### Net spin moment per atom and band gap of crystals of four elements

The table lists the net spin moment per atom and band gap of 7 crystals of four elements, calculated with RPBE+U in VASP. All structures were taken from an earlier relaxation with PBE. Mean atomic masses are taken from the formulas, not from the calculations.

```
crystal,structure,net moment per atom (μB),mean atomic mass (u),band gap (eV)
Cs2ZnMoF6,Fm-3m,0.200,54.11,0.000
CoH2SeO5,C2/c,0.333,24.44,2.541
Na2TiNiO4,P2/m,0.250,27.07,2.243
NiH2SeO5,C2/c,0.222,24.41,3.166
Gd2LuScO6,P2_1/c,1.400,63.04,4.733
FeH2SeO5,C2/c,0.444,24.09,1.652
Nb2WMoO8,C2/m,0.131,49.47,0.000
```

- For most crystals, the larger the band gap, the larger the net spin moment per atom.
- The trend does not always hold. NiH2SeO5 has a larger band gap than FeH2SeO5 (3.166 eV against 1.652 eV), yet its net spin moment per atom is smaller: 0.222 μB compared with 0.444 μB.
- Gd2LuScO6 has the largest net spin moment per atom in the table (1.400 μB), and Nb2WMoO8 has the smallest net spin moment per atom (0.131 μB).